## Crystals of space group R3m: density of states near the Fermi level and formation energy

This table holds density of states near the Fermi level and formation energy of 10 crystals of space group R3m. None of it is measured. I calculated everything with PBEsol in VASP 6.6.1.

```
crystal     DOS within 0.2 eV of the Fermi level (states/eV per atom)  formation energy (eV/atom)
Ga2In3Sb5                                                       0.036                     -0.0741
ZnAl3C3                                                         0.460                      0.1890
YSbTeSe                                                         0.489                     -0.6665
AlInSbN                                                         0.252                     -0.0065
Sc2Al2SiC2                                                      0.547                      0.1249
CoCuSi2As2                                                      0.552                     -0.0366
TaNb3VN5                                                        0.530                     -1.1663
Ti2Al3Co3                                                       1.088                      0.0495
Sc2Al2SnC2                                                      0.434                      0.0161
Al2Cu2Pt                                                        0.394                     -0.2561
```

Of all entries, Ti2Al3Co3 has the highest density of states near the Fermi level (1.088 states/eV per atom) and Ga2In3Sb5 the lowest (0.036 states/eV per atom). Sorting by formation energy gives no clear order in the density of states near the Fermi level. I split the table: 3 crystals contain antimony, with a mean density of states near the Fermi level of 0.259 states/eV per atom. The rest have a mean of 0.572 states/eV per atom.